### Values of maximum atomic spin moment, volume per atom and formation energy in crystals that contain rhodium

For 13 crystals that contain rhodium, the maximum atomic spin moment, volume per atom and formation energy were calculated with PBE+U in VASP and are given below. Unlike the other columns, the mean atomic mass does not come from the calculations but from the formula.

\begin{tabular}{lrrrrr}
\hline
crystal & structure & mean atomic mass (u) & max. spin moment of an atom (μB) & volume per atom (Å³) & formation energy (eV/atom) \\
\hline
Eu3Rh3Sb4 & I-43d & 125.17 & 6.7 & 25.10 & -0.630 \\
EuPdRhGe2 & P4/nmm & 101.31 & 6.7 & 19.42 & -0.729 \\
GdRh2As2 & P4/nmm & 102.58 & 6.9 & 18.15 & -0.865 \\
Gd2Al9RhRu2 & Cmcm & 61.60 & 6.9 & 17.12 & -0.683 \\
Ba3FeRhO6 & R-3c & 60.61 & 4.2 & 15.34 & -2.381 \\
EuCo4Rh4Ir4 & I4/mmm & 120.63 & 6.6 & 15.33 & 0.130 \\
Ba3MnRh2O9 & P6\_3/mmc & 54.45 & 4.3 & 14.05 & -2.200 \\
CrCd3RhO6 & R-3c & 53.47 & 2.9 & 13.61 & -1.435 \\
NiRhF5 & Cmcm & 36.66 & 1.9 & 13.41 & -1.941 \\
Ca7MnRh2O12 & R32 & 33.33 & 4.4 & 12.64 & -2.666 \\
CoRh3O6 & Amm2 & 46.37 & 2.7 & 11.15 & -1.201 \\
LiCrRhO4 & Imma & 32.26 & 2.9 & 10.87 & -1.907 \\
CdCoRhO4 & Pnma & 48.32 & 0.0 & 10.42 & -1.214 \\
\hline
\end{tabular}

The volume per atom follows the maximum atomic spin moment in most cases: a larger maximum atomic spin moment, a larger volume per atom. LiCrRhO4 has a larger maximum atomic spin moment than NiRhF5, 2.9 μB against 1.9 μB, but a smaller volume per atom, 10.87 Å³ against 13.41 Å³. This runs against the trend.

Of the entries, 3 contain europium. Their mean maximum atomic spin moment is 6.7 μB, compared with 3.7 μB for the remainder. For Eu3Rh3Sb4 and EuCo4Rh4Ir4 the maximum atomic spin moment nearly matches (6.7 μB, 6.6 μB), while the volume per atom clearly does not (25.10 Å³, 15.33 Å³).